### Computed values for crystals that contain scandium: minimum direct gap, mean nearest-neighbour distance and formation energy

The table lists the minimum direct gap, mean nearest-neighbour distance and formation energy of 18 crystals that contain scandium. All values were calculated with optB88-vdW in SIESTA.

```
crystal                minimum direct gap (eV)  mean nearest-neighbour distance (Å)  formation energy (eV/atom)
Sc4ZnCdO8 (F-43m)                          3.0                                2.097                     -3.2538
ScSbTeSe2 (R3m)                            0.8                                2.828                     -1.0079
Sc2Ge2Te5 (P-3m1)                          0.8                                2.947                     -0.7541
ScAlN2 (P3m1)                              3.1                                1.972                     -1.9259
LiScO2 (P6_3/mmc)                          3.8                                1.867                     -3.1968
ScSbTe2Se (R3m)                            0.4                                2.900                     -0.8483
LuScCl2O2 (P4mm)                           4.0                                2.404                     -3.3297
LaScAl2O6 (R32)                            3.7                                1.980                     -3.5841
RbScO2 (P6_3/mmc)                          0.9                                2.256                     -2.8100
LiLu4ScS8 (F-43m)                          1.9                                2.527                     -2.2014
LiScO2 (P4_12_12)                          4.3                                1.981                     -3.2046
ScRhTe (half-Heusler)                      0.4                                2.748                     -1.0444
LiScH2F2 (R3m)                             3.1                                2.073                     -2.1351
ScBiTeSe2 (R3m)                            1.2                                2.856                     -1.0475
ScVO4 (I4_1/amd)                           2.5                                1.789                     -3.2434
CuScO2 (P6_3/mmc)                          2.5                                1.919                     -2.6895
Sr2ScNbO6 (Fm-3m)                          2.7                                2.178                     -3.5351
LuScI2O2 (P4mm)                            2.6                                2.531                     -3.0331
```

Of all entries, the mean nearest-neighbour distance of Sc2Ge2Te5 is largest (2.947 Å). That of ScVO4 is smallest (1.789 Å). When the crystals are compared, a larger minimum direct gap is usually matched by a smaller mean nearest-neighbour distance. LuScCl2O2 is an exception. Its minimum direct gap is larger than that of ScVO4 (4.0 eV against 2.5 eV). Yet its mean nearest-neighbour distance, 2.404 Å, is larger than that of ScVO4, 1.789 Å.